Calculated change in volume per atom and substitution energy of germanium-doped crystals

This table collects the calculated change in volume per atom and substitution energy of 8 germanium-doped crystals. The unnamed code serves for all calculations, which use r2SCAN.

```
crystal,crystal structure,defect,change in volume (%),substitution energy (eV)
GaN,wurtzite,"Ge-doped, cell of 36 atoms",1.0,2.64
AlP,NiAs type,"Ge-doped, cell of 48 atoms",0.8,1.87
WSi2,P6_222,"Ge-doped, cell of 27 atoms",0.7,0.85
AlRu,CsCl type,"Ge-doped, cell of 32 atoms",0.0,0.54
Nb5Si3,P6_3/mcm,"Ge-doped, cell of 32 atoms",0.4,0.32
FeNi3,Cu3Au type,"Ge-doped, cell of 32 atoms",1.0,0.23
RuO2,P4_2/mnm,"Ge-doped, cell of 24 atoms",-1.1,-1.31
Ag3SeNO3,R3c,"Ge-doped, cell of 32 atoms",-2.9,-1.48
```

A larger change in volume per atom mostly goes with a higher substitution energy in this set. The trend does not hold for Ge-doped FeNi3 and Ge-doped WSi2. Although the change in volume per atom of Ge-doped FeNi3 is larger (1.0 % against 0.7 %), its substitution energy is lower (0.23 eV against 0.85 eV).

The defects here are neutral. Their energies assume that atoms are exchanged with the pure elements.